## Calculated density of states near the Fermi level and defect formation energy of point defects in crystals that contain selenium

Using the unnamed code with rVV10, I calculated the density of states near the Fermi level and defect formation energy of 17 point defects in crystals that contain selenium, and these are the values.

| crystal | crystal structure | defect | DOS within 0.4 eV of the Fermi level (states/eV per atom) | defect formation energy (eV) |
|---|---|---|---|---|
| Zr2TiSe4S2 | P3m1 | F interstitial, cell of 37 atoms | 0.194 | -2.1 |
| MoSnSe2S2 | P3m1 | Se-on-Sn antisite (next to 6 Se), cell of 36 atoms | 0.241 | 0.1 |
| AuSe | C2/m | Se vacancy (site 1 of 2), cell of 23 atoms | 0.255 | 1.4 |
| Pt5Se8S2 | Cm | S vacancy (site 2 of 2), cell of 29 atoms | 0.285 | 1.8 |
| TaSn2Se4S2 | P3m1 | Ta vacancy, cell of 35 atoms | 0.302 | 2.3 |
| TiMoSe2S2 | P3m1 | Se-on-S antisite (next to 3 Mo), cell of 24 atoms | 0.303 | 0.5 |
| TaWSe2S2 | P3m1 | S interstitial, cell of 25 atoms | 0.317 | 1.6 |
| Pt5Te2Se8 | P-3m1 | Se-on-Pt antisite (site 1 of 3), cell of 45 atoms | 0.329 | 1.4 |
| ZrTaSn2Se8 | P2/m | Zr interstitial, cell of 37 atoms | 0.335 | -2.9 |
| Ta2Sn3Se10 | C2/m | Ta vacancy, cell of 29 atoms | 0.356 | 3.3 |
| TiPt2SnSe8 | P3m1 | Ti-on-Pt antisite (site 1 of 2), cell of 36 atoms | 0.376 | -1.4 |
| PdPtSe4 | P2/m | H interstitial, cell of 25 atoms | 0.387 | 0.7 |
| PdPt5Se12 | C2/m | Pt interstitial, cell of 37 atoms | 0.391 | 1.2 |
| TiSe2 | P6_3mc | Cu interstitial, cell of 25 atoms | 0.476 | 0.2 |
| W2Mo2Te7Se | Pm | W vacancy (next to 2 Se, 4 Te and 2 W), cell of 23 atoms | 0.520 | 1.6 |
| PdSe2 | Pa-3 | Se vacancy, cell of 23 atoms | 0.621 | 1.1 |
| Zr3TiTe7Se | P3m1 | Ti-on-Te antisite (site 6 of 7), cell of 36 atoms | 0.677 | 3.5 |

I find no clear link between the density of states near the Fermi level and the defect formation energy in this set. Of all entries, the Ti-on-Te antisite in Zr3TiTe7Se shows the highest density of states near the Fermi level, at 0.677 states/eV per atom, while the lowest density of states near the Fermi level belongs to the F interstitial in Zr2TiSe4S2, at 0.194 states/eV per atom.

I treat the defects as neutral and give their energies for exchange of atoms with the pure elements.